**Crystals that contain oxygen: calculated band gap and volume per atom**

The table below gives band gap and volume per atom for 8 crystals that contain oxygen. All values were obtained from LDA calculations carried out in Quantum ESPRESSO.

```
crystal	structure	band gap (eV)	volume per atom (Å³)
NbAlO4	Cmmm	1.40	10.012
Sr3HfTi2O9	P-3m1	2.27	12.119
AlGaO3	R-3	4.35	8.905
ZrO2	P2_1/c	3.62	11.323
CaCdNi4O8	F-43m	0.00	10.543
KNbO3	P4mm	1.58	12.389
TiO2	Pnma	3.15	16.131
TiMn2AuO4	Pmmm	0.00	11.134
```

The volume per atom does not follow the band gap in any evident way here.